## Density of states near the Fermi level and maximum shift of a host atom across point defects in crystals that contain gold

For this table we took 8 point defects in crystals that contain gold and ran PBEsol calculations in the unnamed code to get their density of states near the Fermi level and maximum shift of a host atom.

| crystal | crystal structure | defect | DOS within 0.4 eV of the Fermi level (states/eV per atom) | max. shift of a host atom (Å) |
|---|---|---|---|---|
| AuSn | Cmcm | Au-on-Sn antisite, −1.5% biaxial strain in the (11-20) plane, cell of 32 atoms | 0.36 | 0.042 |
| CuAuSn2 | P3m1 | Cu-on-Sn antisite (site 4 of 6), cell of 36 atoms | 0.35 | 0.105 |
| AgAu3 | C2/m | H interstitial, cell of 37 atoms | 0.27 | 0.121 |
| Cu2AuSn3 | C2/m | Cu-on-Sn antisite (next to 2 Au and 4 Cu), cell of 24 atoms | 0.35 | 0.180 |
| SrGa2Au2 | P4/nmm | Ga vacancy (5-fold site), cell of 29 atoms | 0.45 | 0.280 |
| AuSn2Sb2 | P-1 | Au-on-Sb antisite, cell of 30 atoms | 0.41 | 0.291 |
| K2AuBr4 | P4/mmm | Br vacancy, cell of 27 atoms | 0.26 | 0.362 |
| CoAuSi2 | Pmn2_1 | Si vacancy (site 2 of 2), cell of 31 atoms | 0.35 | 0.419 |

Looking down the density of states near the Fermi level column, the Ga vacancy in SrGa2Au2 came out on top with 0.45 states/eV per atom, while the Br vacancy in K2AuBr4 was at the other end with 0.26 states/eV per atom. Here maximum shift of a host atom did not follow density of states near the Fermi level in either direction in any clear way.